This screening covers 12 crystals that contain cobalt. For each crystal, the minimum optical phonon frequency, shear modulus and longitudinal speed of sound were computed at the MACE-MPA-0 level using MACE 0.3.16.

| crystal | min. optical phonon at Γ (cm⁻¹) | shear modulus (GPa) | longitudinal speed of sound (km/s) |
|---|---|---|---|
| Al5CoIr (Cm) | 75 | 44.0 | 5.3 |
| CoCu3Ag (Imm2) | 83 | 45.1 | 4.5 |
| Co5PdSi5Ge (Pmm2) | 63 | 59.5 | 5.7 |
| FeCoPd (P3m1) | 90 | 62.9 | 5.1 |
| Co2Cu (P-6m2) | 33 | 71.2 | 5.4 |
| FeCo2Ni2 (C2/m) | 138 | 88.0 | 5.9 |
| FeCoNi2 (Pmmm) | 138 | 101.3 | 6.3 |
| GaCo4Ru3 (P4/mmm) | 98 | 102.5 | 5.9 |
| MnCoNi2B2 (Fmm2) | 61 | 106.5 | 6.5 |
| Co7Ni2 (P-31m) | 117 | 108.8 | 6.3 |
| CoPt (P4/mmm) | 147 | 111.9 | 5.0 |
| Co3NiRu3 (R3m) | 58 | 130.4 | 6.3 |

Shear modulus and minimum optical phonon frequency show no clear relation in this table. The minimum optical phonon frequency of CoPt is the highest in this set, at 147 cm⁻¹. At the other end, Co2Cu has a minimum optical phonon frequency of 33 cm⁻¹.